## Band gaps of crystals that contain gallium

We ran LDA calculations in GPAW 26.7.0 with local orbitals for 16 crystals that contain gallium. The table shows the resulting band gaps. Before these calculations, all structures had been relaxed with PBE. The mean atomic mass is not a calculated result. It follows from the formula.

```json
[
  {"crystal": "ScAlGaInO6", "structure": "R3", "band gap (eV)": 3.024, "mean atomic mass (u)": 35},
  {"crystal": "Ga2CoTe4", "structure": "P-42m", "band gap (eV)": 0.000, "mean atomic mass (u)": 101},
  {"crystal": "AlGa2As2P", "structure": "Imm2", "band gap (eV)": 0.893, "mean atomic mass (u)": 58},
  {"crystal": "Ga2Pt", "structure": "P4/mmm", "band gap (eV)": 0.000, "mean atomic mass (u)": 112},
  {"crystal": "Ga2InBi3", "structure": "P3m1", "band gap (eV)": 0.000, "mean atomic mass (u)": 147},
  {"crystal": "AlGaO3", "structure": "Pnma", "band gap (eV)": 2.281, "mean atomic mass (u)": 29},
  {"crystal": "Ga2HgTe4", "structure": "I-4", "band gap (eV)": 0.529, "mean atomic mass (u)": 121},
  {"crystal": "GaAu", "structure": "Pnma", "band gap (eV)": 0.000, "mean atomic mass (u)": 133},
  {"crystal": "Ga2Cu", "structure": "P4/mmm", "band gap (eV)": 0.000, "mean atomic mass (u)": 68},
  {"crystal": "Ga2CdTe4", "structure": "I-4", "band gap (eV)": 0.868, "mean atomic mass (u)": 109},
  {"crystal": "Ga2Ag", "structure": "P4/mmm", "band gap (eV)": 0.000, "mean atomic mass (u)": 82},
  {"crystal": "Ga2FeTe4", "structure": "P-42m", "band gap (eV)": 0.000, "mean atomic mass (u)": 101},
  {"crystal": "ScGa2InO6", "structure": "R3", "band gap (eV)": 2.457, "mean atomic mass (u)": 40},
  {"crystal": "Ga2In3BN6", "structure": "Cm", "band gap (eV)": 0.434, "mean atomic mass (u)": 48},
  {"crystal": "GaAlP2", "structure": "P3m1", "band gap (eV)": 1.501, "mean atomic mass (u)": 40},
  {"crystal": "AlGa2P3", "structure": "P3m1", "band gap (eV)": 1.575, "mean atomic mass (u)": 43}
]
```

The mean band gap is 2.587 eV for the 3 crystals that contain oxygen. It is 0.446 eV for all other entries. Where the band gap is larger, the mean atomic mass is usually lower. Ga2HgTe4 breaks the pattern when set beside Ga2Cu. Its band gap is larger (0.529 eV against 0.000 eV). Its mean atomic mass, however, is higher (121 u against 68 u).